A comparison of outward shift of the neighbours and maximum gap near the Fermi level among point defects in crystals that contain iodine

The entries of the following table give the outward shift of the neighbours and maximum gap near the Fermi level of 6 point defects in crystals that contain iodine, as computed with PBE+D3(BJ) in the unnamed plane-wave code.

| crystal | crystal structure | defect | mean outward shift of neighbours (Å) | max. gap near the Fermi level (eV) |
|---|---|---|---|---|
| Y2GeI2 | R-3m | I vacancy, cell of 34 atoms | 0.138 | 0.2 |
| NbI2O | C2 | Nb vacancy, cell of 31 atoms | 0.126 | 0.4 |
| Sb2SeSI2 | P2_1/m | Se-on-S antisite, cell of 24 atoms | 0.042 | 1.3 |
| CdPbI4 | R-3m | I vacancy (next to 3 Cd), cell of 23 atoms | 0.197 | 1.7 |
| Bi2I5Br | Cm | Br-on-I antisite (site 1 of 3), cell of 24 atoms | -0.021 | 2.2 |
| NaI | rock salt | I vacancy, cell of 31 atoms | -0.117 | 2.7 |

Among all entries, the largest outward shift of the neighbours is found for the I vacancy in CdPbI4 and the smallest outward shift of the neighbours for the I vacancy in NaI, with values of 0.197 Å and -0.117 Å respectively. In these crystals, a larger outward shift of the neighbours generally goes along with a smaller maximum gap near the Fermi level. Comparing the I vacancy in CdPbI4 with the Nb vacancy in NbI2O shows a departure from the tendency: the I vacancy in CdPbI4 has the larger outward shift of the neighbours (0.197 Å versus 0.126 Å) but the larger maximum gap near the Fermi level (1.7 eV versus 0.4 eV).